## Band gap and bulk modulus of crystals of three elements

Calculated band gap and bulk modulus are given for 7 crystals of three elements. The calculations were done with PBEsol in the unnamed plane-wave code. The column of mean atomic mass comes from the formula, not from the calculations.

```
crystal  structure  mean atomic mass (u)  band gap (eV)  bulk modulus (GPa)
SnClF         Pnma                    58            3.2                  14
PbSnS2          Cc                    98            0.8                  42
TlBiS2      P4/mmm                   119            0.0                  63
AgGaS2       I-42d                    60            0.9                  72
LuAsO4    I4_1/amd                    52            3.8                 142
Nb2InC    P6_3/mmc                    78            0.0                 174
Nb2GaC    P6_3/mmc                    67            0.0                 191
```

The band gap and the mean atomic mass tend to move in opposite directions. A larger band gap is mostly found with a lower mean atomic mass. Against this tendency, the mean atomic mass of PbSnS2 (98 u) is higher than that of Nb2GaC (67 u), although PbSnS2 has a larger band gap (0.8 eV against 0.0 eV).